Calculations with PBEsol in VASP 6.6.1 supply the surface energy, density of states near the Fermi level and work function of 12 films that contain niobium, and these values make up the table below.

| crystal | crystal structure | film | surface energy (J/m²) | DOS within 0.2 eV of the Fermi level (states/eV per atom) | work function (eV) |
|---|---|---|---|---|---|
| NbB(001) | Cmcm | 9.5 Å | 3.563 | 0.303 | 3.49 |
| Nb4C3(11-20) | R-3m | 6.2 Å | 3.470 | 0.642 | 3.70 |
| Ta2NbN3(010) | Amm2 | 7.3 Å | 3.365 | 0.541 | 4.35 |
| Nb2CN(11-20) | P-3m1 | 10.5 Å | 3.320 | 0.560 | 4.10 |
| NbFe2(10-10) | P6_3/mmc | 8.1 Å | 3.183 | 1.514 | 4.29 |
| TaNb3Ru4(010) | Cmmm | 17.8 Å | 3.163 | 0.846 | 4.47 |
| Nb2W3(010) | Fmmm | 4.5 Å | 3.060 | 1.172 | 4.63 |
| TiNbRu2(110) | P4/mmm | 8.6 Å | 2.529 | 0.715 | 4.55 |
| NbAl2Ru3(010) | Cmmm | 12.7 Å | 2.410 | 0.460 | 4.72 |
| NbAlMo(11-20) | P3m1 | 6.8 Å | 2.359 | 0.832 | 4.55 |
| NbSb2(010) | C2/m | 7.2 Å | 1.453 | 0.626 | 4.46 |
| NbS2(001) | rutile | 6.6 Å | 0.955 | 0.658 | 5.19 |

The surface energy ranges from 0.955 J/m² for NbS2(001) to 3.563 J/m² for NbB(001). The surface energy and the work function tend to move in opposite directions: where the surface energy is higher, the work function is mostly smaller. Consider, as a counterexample, Nb2W3(010) and NbSb2(010). The surface energy is 3.060 J/m² for Nb2W3(010) and 1.453 J/m² for NbSb2(010), whereas the work function is 4.63 eV and 4.46 eV, so the work function of Nb2W3(010) is larger despite its higher surface energy.